This exercise uses calculated data for 6 point defects in crystals that contain lutetium. The table gives change in volume per atom, substitution energy, maximum atomic spin moment and distance to the site's neighbours, obtained with PBE in the unnamed code.

| crystal | crystal structure | defect | change in volume (%) | substitution energy (eV) | max. spin moment of an atom (μB) | mean distance to neighbours (Å) |
|---|---|---|---|---|---|---|
| LuScSi2O7 | C2 | Cd-doped, cell of 44 atoms | 1.9 | 8.04 | 0.1 | 2.3274 |
| LuScAl2O6 | P-3m1 | N-doped, cell of 30 atoms | 0.7 | 5.78 | 0.4 | 1.8814 |
| Lu2TaNbO8 | P2 | N-doped, cell of 24 atoms | 0.0 | 5.20 | 0.5 | 2.0025 |
| LuGaIn2O6 | R3 | N-doped, cell of 40 atoms | 0.5 | 4.79 | 0.6 | 2.2342 |
| LuMnCoSi2 | I-4m2 | Ti-doped, cell of 25 atoms | -2.0 | 1.18 | 2.2 | 3.0241 |
| LuCu5 | F-43m | Fe-doped, cell of 24 atoms | 0.2 | 1.12 | 2.8 | 2.9254 |

In this table the maximum atomic spin moment and the substitution energy put the crystals in opposite sequences. Not a single crystal breaks this pattern. All defects here carry no charge. The energies refer to exchange of atoms with the pure elements.